### Calculated surface energy, electron affinity and minimum direct gap of films that contain phosphorus

For each of 8 films that contain phosphorus, surface energy, electron affinity and minimum direct gap are given. These were obtained with PBEsol, run in SIESTA.

```
crystal,crystal structure,film,surface energy (J/m²),electron affinity (eV),minimum direct gap (eV)
AlPS4(100),I-4,5.5 Å,0.1,3.17,2.823
GaInSbP(11-20),P3m1,8.4 Å,0.5,3.71,1.357
InBAsP(100),Pmn2_1,3.7 Å,0.6,4.10,1.670
ZnP2(001),P4_12_12,9.2 Å,0.7,3.39,1.743
InP(110),zinc blende,16.6 Å,0.7,3.93,1.129
AlGa4P5(11-20),R3m,3.9 Å,0.8,3.72,2.086
Al4SbP3(11-20),R3m,9.9 Å,0.8,4.60,0.647
B4PN3(010),Cm,5.2 Å,1.1,4.27,1.443
```

Where the electron affinity is larger, the minimum direct gap is usually smaller. Compare InBAsP(100) (electron affinity 4.10 eV, minimum direct gap 1.670 eV) with GaInSbP(11-20) (electron affinity 3.71 eV, minimum direct gap 1.357 eV). InBAsP(100) has the larger electron affinity, yet the larger minimum direct gap. Of all entries, Al4SbP3(11-20) has the largest electron affinity (4.60 eV) and AlPS4(100) the smallest (3.17 eV).